### Shear modulus and volume per atom for a set of crystals of space group P4mm

Values: shear modulus and volume per atom of 12 crystals of space group P4mm, obtained from SevenNet-0 calculations run in SevenNet 0.13.0. Unlike the other columns, the mean atomic mass is fixed by the formula.

```
crystal       shear modulus (GPa)  mean atomic mass (u)  volume per atom (Å³)
NiPdSiGe                    18.73                 66.46                 13.89
TiNbCr2C2                   77.48                 44.80                 11.01
MnAlInCu                    17.75                 65.07                 15.15
ZrHfTi2N4                  118.10                 52.68                 10.90
FeCo2Pd                     56.19                 70.03                 12.34
ZrPbS2F2                    13.50                 66.76                 17.45
TiVCr2C2                    67.79                 37.80                 10.57
Sr2ZrSnO6                   55.66                 48.12                 14.41
Nb2Al5Cu2Rh5                32.54                 68.74                 14.05
ZnCrFeHg                    31.60                 93.45                 14.73
TaNbAs2O10                  51.03                 41.69                 13.51
TiTaCr2C2                   80.37                 59.47                 10.96
```

At the extremes of shear modulus stand ZrHfTi2N4 with 118.10 GPa and ZrPbS2F2 with 13.50 GPa. Broadly, volume per atom and shear modulus run opposite, so a larger volume per atom usually means a lower shear modulus. The trend fails for Sr2ZrSnO6 against NiPdSiGe. With the larger volume per atom (14.41 Å³ against 13.89 Å³), Sr2ZrSnO6 has the higher shear modulus (55.66 GPa against 18.73 GPa).